For each of the 10 point defects in crystals that contain niobium below, the outward shift of the neighbours, defect formation energy and maximum shift of a host atom were calculated with MACE-MPA-0, using MACE 0.3.16.

```
crystal    crystal structure                                               defect  mean outward shift of neighbours (Å)  defect formation energy (eV)  max. shift of a host atom (Å)
Y2TaNbO8                  C2            Y vacancy (site 2 of 2), cell of 23 atoms                                  0.24                          12.5                          0.799
TaNb3P4                   Cm           Nb vacancy (site 1 of 3), cell of 23 atoms                                 −0.05                           3.1                          0.071
KLi4NbO5                 P-1                  Li-on-Nb antisite, cell of 44 atoms                                  0.03                          11.1                          0.493
Nb3Pb                  Pm-3n                  Nb-on-Pb antisite, cell of 32 atoms                                 −0.08                          −0.9                          0.077
K2TaNbO6               Fm-3m                          K vacancy, cell of 39 atoms                                  0.02                           3.3                          0.183
NbRuO4                  Cmmm  O vacancy (next to 1 Nb and 2 Ru), cell of 23 atoms                                 −0.18                           3.7                          0.271
TaNbO5                    Cm                         Ta vacancy, cell of 27 atoms                                 −0.10                          13.0                          1.316
Ta2NbN3                 Pmm2           Ta vacancy (site 3 of 3), cell of 23 atoms                                  0.11                           2.2                          0.126
ScNbGe2O8                I-4            O vacancy (site 2 of 2), cell of 23 atoms                                 −0.38                           3.4                          0.379
Ti3NbC4                 R-3m           C vacancy (next to 6 Ti), cell of 31 atoms                                  0.10                           0.7                          0.107
```

The maximum shift of a host atom and the defect formation energy tend to go up and down together across the table. The tendency does not hold for the Nb vacancy in TaNb3P4 and the C vacancy in Ti3NbC4. Although the Nb vacancy in TaNb3P4 has a higher defect formation energy (3.1 eV, against 0.7 eV for the C vacancy in Ti3NbC4), its maximum shift of a host atom of 0.071 Å is smaller than the 0.107 Å of the C vacancy in Ti3NbC4. Splitting the table, the 6 crystals that contain oxygen give a mean maximum shift of a host atom of 0.574 Å, while the others give 0.095 Å.